**Crystals of the Cu3Au type: lattice parameter a and degree of spin polarisation near the Fermi level**

The table below lists the lattice parameter a and degree of spin polarisation near the Fermi level of 12 crystals of the Cu3Au type, calculated with WC in GPAW. From the formula alone follows the mean atomic mass, so this column is not a calculated result.

```
crystal   a (Å)  degree of spin polarisation (%)  mean atomic mass (u)
MnAu3    4.0700                             43.9                   161
MnAg3    4.0357                             49.5                    95
MnPd3    3.8668                              0.9                    94
Ni3Au    3.6596                             77.2                    93
MnCu3    3.6489                             70.2                    61
GaFe3    3.6202                              4.9                    59
Mn3Ge    3.6091                             63.3                    59
Fe3Ge    3.6016                             60.9                    60
Ni3Pd    3.5968                             76.7                    71
MnNi3    3.5138                             13.0                    58
FeNi3    3.5012                             57.2                    58
Fe3Ni    3.4979                             16.9                    57
```

At 77.2 %, the degree of spin polarisation near the Fermi level of Ni3Au is the highest in the table, while MnPd3 has the lowest, 0.9 %. In this set of crystals, the mean atomic mass does not follow the degree of spin polarisation near the Fermi level in any clear way. The degree of spin polarisation near the Fermi level falls steadily along MnCu3 70.2 %, MnAg3 49.5 %, MnAu3 43.9 %, where a single element is replaced by the next one down its group.